## Calculated band gap and formation energy for crystals that contain gallium

The table lists band gap and formation energy for 14 crystals that contain gallium, calculated with r2SCAN in GPAW.

| crystal | structure | band gap (eV) | formation energy (eV/atom) |
|---|---|---|---|
| SrGa2 | I4_1/amd | 0.00 | -0.54 |
| GaIn5Sb3As3 | Cm | 0.00 | -0.30 |
| GaInSb2 | R3m | 0.00 | -0.22 |
| Ga2InBi2As | Cm | 0.00 | -0.14 |
| GaInSe3 | P6_3/mmc | 0.00 | -0.51 |
| Ga2BiSb | Pmm2 | 0.00 | -0.14 |
| Ga3InSb4 | P-43m | 0.15 | -0.23 |
| AlGaInSb3 | Cc | 0.78 | -0.25 |
| GaTlSe2 | I4/mcm | 0.80 | -0.68 |
| Al2GaIn2SbAs4 | Cm | 0.87 | -0.43 |
| AlGa4As5 | Cm | 1.26 | -0.49 |
| AlGaCdTe2S2 | C2 | 1.68 | -0.75 |
| CsGaCl3 | Fm-3m | 1.89 | -1.66 |
| KGaF4 | I-4m2 | 6.16 | -2.84 |

Mean band gap: 0.26 eV for the 7 crystals that contain indium, 1.68 eV for the others. Formation energy tends to be lower where band gap is larger. One exception: the band gap of AlGaInSb3 is larger than that of SrGa2, 0.78 eV against 0.00 eV, yet its formation energy, -0.25 eV/atom, is higher than -0.54 eV/atom.